## Computed formation energy, volume per atom and maximum atomic spin moment for crystals that contain boron

The formation energy, volume per atom and maximum atomic spin moment shown here for 9 crystals that contain boron come from PBE calculations run in VASP 6.6.1.

```
crystal	formation energy (eV/atom)	volume per atom (Å³)	max. spin moment of an atom (μB)
MnMo2B2 (P4/mbm)	-0.475	10.61	2.04
Ni9Si4B2 (I-42m)	-0.464	10.36	0.00
Ta3Co20B6 (Fm-3m)	-0.312	10.09	0.99
LaCo3NiB (P6/mmm)	-0.247	12.95	0.65
Zn5Ni7B3 (Pmma)	-0.235	10.68	0.00
Mn5Pd5B2 (I-4)	-0.107	12.92	3.44
Fe2Cu3Pd5B2 (F-43m)	-0.097	12.54	2.54
La2Fe17B3 (R-3m)	-0.008	12.94	2.65
V3Mo2B (P4_132)	0.007	13.28	0.00
```

Crystals with a larger volume per atom tend to have a higher formation energy as well. LaCo3NiB doesn't follow this tendency: its volume per atom is larger than that of Fe2Cu3Pd5B2 (12.95 Å³ against 12.54 Å³), yet its formation energy is lower (-0.247 eV/atom against -0.097 eV/atom). At 13.28 Å³, the volume per atom of V3Mo2B is the largest volume per atom here. The smallest volume per atom is that of Ta3Co20B6, at 10.09 Å³.